Below are 7 crystals of two elements with their elastic constant C12, lattice thermal conductivity at 300 K and effective electron mass. The values come from rev-vdW-DF2 calculations run in VASP.

| crystal | C12 (GPa) | lattice thermal conductivity at 300 K (W/(m K)) | electron mass (mₑ) |
|---|---|---|---|
| PdO2 (CdI2 type) | 83 | 187 | 0.7 |
| MoS2 (P6_3/mmc) | 56 | 60 | 0.6 |
| ZrS2 (CdI2 type) | 26 | 12 | 0.6 |
| HfS2 (CdI2 type) | 27 | 12 | 0.6 |
| BN (P6_3/mmc) | 200 | 226 | 0.5 |
| MoTe2 (P6_3/mmc) | 31 | 16 | 0.5 |
| SnSe2 (CdI2 type) | 28 | 5 | 0.3 |

BN has the highest elastic constant C12 in the table, 200 GPa. The lowest elastic constant C12 belongs to ZrS2, at 26 GPa. Crystals with a higher lattice thermal conductivity at 300 K tend to have a higher elastic constant C12 as well. ZrS2 and SnSe2 go against this. Although ZrS2 has the higher lattice thermal conductivity at 300 K of the two (12 W/(m K) and 5 W/(m K)), its elastic constant C12 of 26 GPa is lower than the 28 GPa of SnSe2.